Collected here are the density of states near the Fermi level and volume per atom of 13 crystals of space group R3m. None of the values is taken from experiment, since each was obtained in an r2SCAN calculation with VASP 6.6.1.

| crystal | DOS within 0.2 eV of the Fermi level (states/eV per atom) | volume per atom (Å³) |
|---|---|---|
| Al2Au2C3 | 0.39 | 13.4 |
| Ag2HN | 0.16 | 13.3 |
| Ga2SbAs | 0.02 | 25.8 |
| Hf4TiC2N3 | 0.24 | 11.5 |
| Ti4TaC2N3 | 0.37 | 10.0 |
| InB4As5 | 0.21 | 16.7 |
| Ge3C | 0.11 | 17.3 |
| In5Sb4As | 0.04 | 33.9 |
| Nb2Si3C5 | 0.20 | 11.8 |
| ScTiO3 | 0.47 | 12.0 |
| Ga4Sb2PN | 0.12 | 22.1 |
| Li4NiHg2Sn | 0.32 | 16.4 |
| Al4InSb4N | 0.11 | 26.6 |

As a rule, though not without exceptions, the crystals with a larger volume per atom are those with a lower density of states near the Fermi level. An exception to the trend appears when Al2Au2C3 is compared with Hf4TiC2N3. The volume per atom of Al2Au2C3, 13.4 Å³, is larger than that of Hf4TiC2N3, 11.5 Å³, and still its density of states near the Fermi level is higher, 0.39 states/eV per atom against 0.24 states/eV per atom. The mean volume per atom amounts to 27.1 Å³ among the 4 crystals that contain antimony and to 13.6 Å³ among the remaining ones.